# Band gaps in a set of crystals that contain arsenic

For this part of the report we calculated the band gaps of 6 crystals that contain arsenic using PBEsol in Elk, and the results are collected in the table. The structures we used were relaxed beforehand with a different method, PBE. We did not need any calculation for the mean atomic mass, because it comes straight from the formula.

\begin{tabular}{lrrr}
\hline
crystal & structure & band gap (eV) & mean atomic mass (u) \\
\hline
In2SbAs & P-4m2 & 0.00 & 107 \\
InAs & rock salt & 0.00 & 95 \\
AlIn2SbAs2 & I-4m2 & 0.00 & 88 \\
CdSiAs2 & I-42d & 0.31 & 73 \\
La2AsClF2 & P4mm & 0.26 & 71 \\
Li3As & Fm-3m & 1.14 & 24 \\
\hline
\end{tabular}

In general, the band gap goes down as the mean atomic mass goes up, although not in every case. CdSiAs2 and La2AsClF2 depart from this pattern. The mean atomic mass is higher for CdSiAs2 (73 u) than for La2AsClF2 (71 u), yet the band gap of CdSiAs2, at 0.31 eV, is larger than the 0.26 eV found for La2AsClF2. We split the table into the 3 crystals that contain indium and the others. The mean band gap is 0.00 eV for the first group and 0.57 eV for the second.